### Calculated band gap and effective hole mass of crystals that contain cadmium

For 14 crystals that contain cadmium, the band gap and effective hole mass were calculated with GLLB-SC, using GPAW, and are listed below. The structures used here come from a prior relaxation with PBE. The mean atomic mass requires no calculation. It is fixed by the formula.

| crystal | mean atomic mass (u) | band gap (eV) | hole mass (mₑ) |
|---|---|---|---|
| MgZn2CdS4 (P3m1) | 49.5 | 3.0 | 0.63 |
| Zn3CdO4 (Cm) | 46.6 | 1.7 | 0.62 |
| Mg3Zn2Cd3S8 (C2/m) | 49.8 | 1.8 | 0.61 |
| CdPbTeSe (Pmm2) | 131.5 | 1.1 | 0.61 |
| Zn3CdS4 (P3m1) | 54.6 | 2.8 | 0.57 |
| MgCd3S4 (P-43m) | 61.2 | 3.1 | 0.52 |
| MgZn4CdSe2S4 (C222) | 57.0 | 2.9 | 0.43 |
| Mg2Cd2Te3Se (Pmm2) | 91.9 | 2.3 | 0.38 |
| ZnCd4HgS6 (Cm) | 75.7 | 1.8 | 0.36 |
| MgZn2CdTe4 (Pm) | 97.2 | 1.7 | 0.30 |
| ZnCd3Se4 (Cm) | 89.8 | 1.4 | 0.29 |
| MgZnCd2Te3Se (Pm) | 97.0 | 1.8 | 0.29 |
| MgZn2Cd3Hg2Te8 (C2) | 119.6 | 1.1 | 0.17 |
| ZnCdHgTe3 (Cm) | 126.9 | 0.5 | 0.10 |

The effective hole mass is largest for MgZn2CdS4, at 0.63 mₑ, and smallest for ZnCdHgTe3, at 0.10 mₑ. Crystals with a higher mean atomic mass tend to have a smaller effective hole mass. The tendency does not hold for CdPbTeSe compared with ZnCd3Se4. Although the mean atomic mass of CdPbTeSe is higher, at 131.5 u against 89.8 u, its effective hole mass of 0.61 mₑ is larger than the 0.29 mₑ of ZnCd3Se4. The mean effective hole mass is 0.21 mₑ among the 3 crystals that contain mercury and 0.48 mₑ among the others.